# Computed surface energy and mean nearest-neighbour distance for a set of films that contain silicon

For 6 films that contain silicon, the surface energy and mean nearest-neighbour distance given below were obtained from PW91 calculations performed with SIESTA 5.4.2.

| crystal | crystal structure | film | surface energy (J/m²) | mean nearest-neighbour distance (Å) |
|---|---|---|---|---|
| Ti4PdSi(11-20) | P-6m2 | 6.7 Å | 1.968 | 2.5569 |
| PtIrSi2(010) | P2_1/m | 5.3 Å | 1.913 | 2.3848 |
| PtSi(001) | Pnma | 6.0 Å | 1.512 | 2.4336 |
| HfSi(10-10) | NiAs type | 6.4 Å | 1.395 | 2.6699 |
| SiPbC2(11-20) | P3m1 | 5.1 Å | 0.838 | 1.8744 |
| TiPdSi2(010) | Pmn2_1 | 11.8 Å | 0.835 | 2.5205 |

A comparison of the mean nearest-neighbour distance with the surface energy reveals no clear trend for the crystals listed. The mean nearest-neighbour distance is largest for HfSi(10-10) (2.6699 Å) and smallest for SiPbC2(11-20) (1.8744 Å).